# Density of states near the Fermi level and surface energy of films that contain vanadium

The table below lists the density of states near the Fermi level and surface energy of 17 films that contain vanadium, all calculated with PBE in FLEUR.

```json
[
  {"crystal": "VW(100)", "crystal structure": "Cmmm", "film": "10.8 Å", "DOS within 0.2 eV of the Fermi level (states/eV per atom)": 1.415, "surface energy (J/m²)": 3.469},
  {"crystal": "VCo2Sn(110)", "crystal structure": "Heusler", "film": "4.3 Å", "DOS within 0.2 eV of the Fermi level (states/eV per atom)": 1.341, "surface energy (J/m²)": 1.341},
  {"crystal": "VNiPt(010)", "crystal structure": "Imm2", "film": "9.1 Å", "DOS within 0.2 eV of the Fermi level (states/eV per atom)": 1.303, "surface energy (J/m²)": 2.744},
  {"crystal": "VNi2(100)", "crystal structure": "Immm", "film": "6.3 Å", "DOS within 0.2 eV of the Fermi level (states/eV per atom)": 1.214, "surface energy (J/m²)": 2.599},
  {"crystal": "V3Ga(010)", "crystal structure": "Cmmm", "film": "6.2 Å", "DOS within 0.2 eV of the Fermi level (states/eV per atom)": 1.212, "surface energy (J/m²)": 1.838},
  {"crystal": "VPt2(001)", "crystal structure": "Immm", "film": "12.6 Å", "DOS within 0.2 eV of the Fermi level (states/eV per atom)": 1.169, "surface energy (J/m²)": 2.213},
  {"crystal": "TiVGe2(100)", "crystal structure": "Immm", "film": "7.1 Å", "DOS within 0.2 eV of the Fermi level (states/eV per atom)": 1.067, "surface energy (J/m²)": 1.711},
  {"crystal": "VMo4(010)", "crystal structure": "Fmmm", "film": "8.9 Å", "DOS within 0.2 eV of the Fermi level (states/eV per atom)": 0.948, "surface energy (J/m²)": 2.821},
  {"crystal": "TiVSi4(110)", "crystal structure": "F222", "film": "6.1 Å", "DOS within 0.2 eV of the Fermi level (states/eV per atom)": 0.864, "surface energy (J/m²)": 2.335},
  {"crystal": "VAl(110)", "crystal structure": "P4/mmm", "film": "3.8 Å", "DOS within 0.2 eV of the Fermi level (states/eV per atom)": 0.763, "surface energy (J/m²)": 1.778},
  {"crystal": "V2CN(110)", "crystal structure": "P4/mmm", "film": "10.3 Å", "DOS within 0.2 eV of the Fermi level (states/eV per atom)": 0.708, "surface energy (J/m²)": 1.054},
  {"crystal": "VMoN2(10-10)", "crystal structure": "P-3m1", "film": "7.3 Å", "DOS within 0.2 eV of the Fermi level (states/eV per atom)": 0.658, "surface energy (J/m²)": 2.071},
  {"crystal": "VN(11-20)", "crystal structure": "WC type", "film": "8.2 Å", "DOS within 0.2 eV of the Fermi level (states/eV per atom)": 0.653, "surface energy (J/m²)": 3.207},
  {"crystal": "VC(001)", "crystal structure": "rock salt", "film": "18.8 Å", "DOS within 0.2 eV of the Fermi level (states/eV per atom)": 0.566, "surface energy (J/m²)": 1.204},
  {"crystal": "VB(001)", "crystal structure": "Cmcm", "film": "10.4 Å", "DOS within 0.2 eV of the Fermi level (states/eV per atom)": 0.477, "surface energy (J/m²)": 3.912},
  {"crystal": "VO2(001)", "crystal structure": "P4_2/mnm", "film": "7.1 Å", "DOS within 0.2 eV of the Fermi level (states/eV per atom)": 0.450, "surface energy (J/m²)": 1.219},
  {"crystal": "VB2(11-20)", "crystal structure": "P6/mmm", "film": "6.0 Å", "DOS within 0.2 eV of the Fermi level (states/eV per atom)": 0.345, "surface energy (J/m²)": 3.188}
]
```

The density of states near the Fermi level and the surface energy appear to be unrelated for the crystals considered here. The highest surface energy in the table belongs to VB(001) (3.912 J/m²), and the lowest to V2CN(110) (1.054 J/m²).